## Computed density, mean nearest-neighbour distance and Fermi velocity for crystals of space group P6/mmm

Here you'll find 7 crystals of space group P6/mmm. For each, the density, mean nearest-neighbour distance and Fermi velocity were calculated with PBEsol in Quantum ESPRESSO.

```
crystal  density (g/cm³)  mean nearest-neighbour distance (Å)  mean Fermi velocity (×10⁵ m/s)
CaGa2                4.7                                 2.73                           7.345
ZrTi2                5.6                                 2.78                           2.532
SrAl2                3.1                                 2.91                           6.358
Li2Pd                4.9                                 2.50                           8.386
Hg2Pb               13.4                                 3.08                          11.032
Nb                   8.7                                 2.65                           4.659
BaAu2               10.8                                 2.99                           6.877
```

Among these, Hg2Pb has the highest Fermi velocity (11.032 ×10⁵ m/s) and ZrTi2 has the lowest Fermi velocity (2.532 ×10⁵ m/s). In this table, the density and the Fermi velocity don't seem to be related in any clear way.